Below are 9 crystals that contain lanthanum. Their minimum direct gaps come from calculations with rSCAN in GPAW. The structures used here come from an earlier relaxation with r2SCAN. The column with the mean atomic mass needs no calculation. The formula is enough to find it. Calculations of this kind do not tell us if each crystal can be made. Some of these crystals are only known on paper.

```
crystal             minimum direct gap (eV)  mean atomic mass (u)
LaI3 (Fm-3m)                            1.5                 129.9
LaSc4InN6 (C2/m)                        1.8                  43.1
NaLaCo4O8 (F-43m)                       1.8                  37.5
LaNbO4 (P-4m2)                          2.4                  49.3
NaLaHfTiO6 (F-43m)                      2.9                  48.4
LaAl2BiO6 (P4/mmm)                      3.9                  49.8
LaYAl2O6 (I-42m)                        4.2                  37.8
LaLuYScO6 (R3)                          4.4                  54.4
LaYScAlO6 (R3)                          4.6                  39.6
```

For these crystals, the mean atomic mass does not follow the minimum direct gap in any clear way. 3 crystals in the table contain yttrium. Their mean minimum direct gap is 4.4 eV. The other crystals have a mean minimum direct gap of 2.4 eV. The largest minimum direct gap belongs to LaYScAlO6, with 4.6 eV. The smallest minimum direct gap belongs to LaI3, with 1.5 eV.